Results for gallium-doped crystals that contain silicon: substitution energy and density of states near the Fermi level

The 9 gallium-doped crystals that contain silicon in the table below were calculated with PBEsol in VASP, and for each we give the substitution energy and density of states near the Fermi level.

| crystal | crystal structure | defect | substitution energy (eV) | DOS within 0.4 eV of the Fermi level (states/eV per atom) |
|---|---|---|---|---|
| MnCo2Si | Heusler | Ga-doped, cell of 32 atoms | 0.8 | 0.40 |
| CoNi3Si8 | Pmmm | Ga-doped, cell of 24 atoms | 0.0 | 0.18 |
| W2MoSi4Ge2 | Cm | Ga-doped, cell of 27 atoms | 0.5 | 0.20 |
| HfNi2Si2 | I4/mmm | Ga-doped, cell of 25 atoms | 1.0 | 0.55 |
| LaCu2Si2 | I4/mmm | Ga-doped, cell of 25 atoms | 0.4 | 0.31 |
| NiPt3Si3Ge | Pm | Ga-doped, cell of 32 atoms | −0.2 | 0.26 |
| Si9GeC2 | Pm | Ga-doped, cell of 24 atoms | −0.2 | 0.10 |
| ZrHfSi2 | Amm2 | Ga-doped, cell of 24 atoms | 0.4 | 0.29 |
| NaAlSi | P4/nmm | Ga-doped, +0.75% biaxial strain in the (001) plane, cell of 24 atoms | 0.2 | 0.17 |

Of all the entries, Ga-doped HfNi2Si2 reaches the highest density of states near the Fermi level (0.55 states/eV per atom), while Ga-doped Si9GeC2 has the lowest density of states near the Fermi level (0.10 states/eV per atom). Broadly, where the substitution energy is higher, the density of states near the Fermi level is higher too. Ga-doped NaAlSi and Ga-doped NiPt3Si3Ge run against this pattern. Ga-doped NaAlSi has the higher substitution energy (0.2 eV vs. −0.2 eV), and still its density of states near the Fermi level, 0.17 states/eV per atom, is lower than the 0.26 states/eV per atom found for Ga-doped NiPt3Si3Ge.

We treat the defects as neutral and take their energies with respect to exchanging atoms with the pure elements.